## Calculated volume per atom and band gap of crystals that contain caesium

Calculations with PBEsol in the unnamed code gave the volume per atom and band gap shown below for 9 crystals that contain caesium.

```
crystal	structure	volume per atom (Å³)	band gap (eV)
Cs2SnI6	Fm-3m	42.8	0.0
CsGeI3	cubic perovskite	39.7	0.3
CsLiMoSe4	F-43m	45.7	1.1
Cs3KTl4O4	P1	26.7	1.3
CsO	Immm	25.3	1.7
CsTlSnCl6	F-43m	28.7	2.4
Cs3Rb3I2BrCl3	Cmm2	36.3	3.8
Cs2RbInF6	Fm-3m	21.0	5.5
CsCaF3	cubic perovskite	18.1	7.1
```

Crystals with a larger volume per atom mostly have a smaller band gap. Compare Cs3Rb3I2BrCl3 and Cs3KTl4O4. The volume per atom is 36.3 Å³ for Cs3Rb3I2BrCl3 and 26.7 Å³ for Cs3KTl4O4, and the band gap is 3.8 eV for Cs3Rb3I2BrCl3 and 1.3 eV for Cs3KTl4O4. The crystal with the larger volume per atom thus has the larger band gap, against the tendency. The volume per atom is largest for CsLiMoSe4, at 45.7 Å³, and smallest for CsCaF3, at 18.1 Å³.